For 10 crystals of three elements, band gap and effective electron mass were calculated with PBE+D3(BJ) in SIESTA, and the table gives the results. The crystal structures were relaxed beforehand with PBEsol. The mean atomic mass column follows directly from each formula.

```
crystal    structure  band gap (eV)  electron mass (mₑ)  mean atomic mass (u)
Ba2HF3           R3m            4.4               0.934                 55.44
Na2GeO2   P2_12_12_1            2.7               1.384                 30.12
Si3Ge3N8        R-3m            2.6               0.365                 29.59
La2S2O        P2_1/c            2.3               1.232                 71.59
Na4SnO4          P-1            2.2               0.380                 30.52
SiGe5N8         R-3m            2.1               0.402                 35.95
Si3PbC4        P-43m            2.0               0.569                 42.44
Mg2Zn3O5        Imm2            1.6               0.250                 32.47
B5P4N             Cm            0.8               0.377                 19.20
In2AsP         I-42d            0.3               0.024                 83.88
```

The largest effective electron mass is that of Na2GeO2, at 1.384 mₑ, and the smallest is that of In2AsP, at 0.024 mₑ. Crystals with a larger effective electron mass mostly have a larger band gap as well. Si3PbC4 and Si3Ge3N8 go against this tendency. The effective electron mass of Si3PbC4 is 0.569 mₑ and that of Si3Ge3N8 is 0.365 mₑ, but the band gap of Si3PbC4, 2.0 eV, is smaller than that of Si3Ge3N8, 2.6 eV.